Table of point defects in crystals that contain selenium with their computed defect formation energy and maximum shift of a host atom

Each row is one of 14 point defects in crystals that contain selenium, and the columns give the defect formation energy and maximum shift of a host atom. The numbers are calculated, using r2SCAN+D3(BJ) as implemented in the unnamed plane-wave code.

| crystal | crystal structure | defect | defect formation energy (eV) | max. shift of a host atom (Å) |
|---|---|---|---|---|
| Ga2TeSe | P6_3mc | Te-on-Se antisite, cell of 72 atoms | 0.42 | 0.09 |
| Al3Ga5Se4S4 | P3m1 | S vacancy (site 2 of 4), cell of 47 atoms | 3.65 | 0.25 |
| Hf3TaSe6S2 | P2/m | Se-on-S antisite, cell of 36 atoms | 0.51 | 0.03 |
| Ti2SeS3 | P3m1 | S vacancy (site 3 of 3), cell of 23 atoms | 3.19 | 0.21 |
| Sb2Se3 | Pnma | Sb vacancy (6-fold site), cell of 39 atoms | 2.99 | 0.41 |
| ZrTiSe2S2 | P3m1 | S-on-Se antisite (next to 3 Ti), cell of 24 atoms | −0.31 | 0.03 |
| Bi2TeSe2 | R-3m | Bi-on-Se antisite, cell of 35 atoms | 1.28 | 0.11 |
| Mo4Se5S3 | Cm | S vacancy (site 3 of 3), cell of 23 atoms | 3.56 | 0.08 |
| TaSn2Se4S2 | P3m1 | Ta vacancy, cell of 35 atoms | 3.03 | 0.14 |
| W2Mo3Se7S3 | Cm | W vacancy (next to 3 S and 3 Se), cell of 29 atoms | 5.87 | 0.48 |
| GaIn3Se3S | P3m1 | In vacancy (next to 1 In and 3 Se), cell of 31 atoms | 3.20 | 1.29 |
| TaWSeS3 | P3m1 | Cu interstitial, cell of 37 atoms | 1.39 | 0.19 |
| TaNb3Se4S4 | P3m1 | Nb vacancy (site 1 of 3), cell of 35 atoms | 5.51 | 1.14 |
| Hf4TiSe8S2 | P3m1 | Ti-on-Hf antisite (site 1 of 4), cell of 45 atoms | 0.82 | 0.08 |

- In general, a higher defect formation energy comes with a larger maximum shift of a host atom in this table, with some exceptions.
- The S vacancy in Mo4Se5S3 and the Cu interstitial in TaWSeS3 go against the trend. The S vacancy in Mo4Se5S3 has the higher defect formation energy of the two (3.56 eV versus 1.39 eV), but its maximum shift of a host atom of 0.08 Å is smaller than the 0.19 Å we get for the Cu interstitial in TaWSeS3.
- Take the S vacancy in Ti2SeS3 and the In vacancy in GaIn3Se3S, with defect formation energy values of 3.19 eV and 3.20 eV. Those are nearly the same, but the maximum shift of a host atom comes out as 0.21 Å for the S vacancy in Ti2SeS3 and 1.29 Å for the In vacancy in GaIn3Se3S.

The defects are neutral, and their energies are for atoms exchanged with the pure elements.